## Calculated Fermi velocity and density for crystals of the Cu3Au type

For 17 crystals of the Cu3Au type, the table gives the Fermi velocity and density as calculated in VASP at the TPSS level. The mean atomic mass was obtained from the formula and is not an output of the runs.

| crystal | mean Fermi velocity (×10⁵ m/s) | density (g/cm³) | mean atomic mass (u) |
|---|---|---|---|
| TiNi3 | 1.90 | 8.16 | 56.0 |
| TiCu3 | 2.38 | 7.55 | 59.6 |
| TiPt3 | 2.62 | 17.37 | 158.3 |
| FeNi3 | 3.06 | 8.96 | 58.0 |
| FeCo3 | 3.54 | 8.92 | 58.2 |
| NbMo3 | 3.62 | 9.56 | 95.2 |
| AgPt3 | 3.97 | 18.43 | 173.3 |
| MnPt3 | 4.17 | 17.88 | 160.0 |
| TiIr3 | 4.73 | 18.07 | 156.1 |
| MnZn3 | 5.02 | 7.91 | 62.8 |
| TiAl3 | 5.09 | 3.46 | 32.2 |
| NiMo3 | 5.33 | 10.04 | 86.6 |
| NiW3 | 5.34 | 17.27 | 152.6 |
| AgMo3 | 6.34 | 10.46 | 98.9 |
| ZnHg3 | 12.07 | 12.86 | 166.8 |
| MgAg3 | 12.77 | 8.27 | 87.0 |
| Al3Ag | 12.86 | 4.74 | 47.2 |

Of all entries, AgPt3 has the highest density (18.43 g/cm³) and TiAl3 the lowest density (3.46 g/cm³). Compared pair by pair, the crystal whose mean atomic mass is higher usually has the higher density too. MnZn3 and FeNi3 go against this tendency. MnZn3 has the higher mean atomic mass (62.8 u against 58.0 u), yet its density is lower: 7.91 g/cm³ against 8.96 g/cm³. Comparing MnZn3 with FeNi3, the heavier atoms point to a higher density for MnZn3. The larger volume per atom of MnZn3, 13.18 Å³ against 10.75 Å³, reverses this and makes MnZn3 the less dense crystal.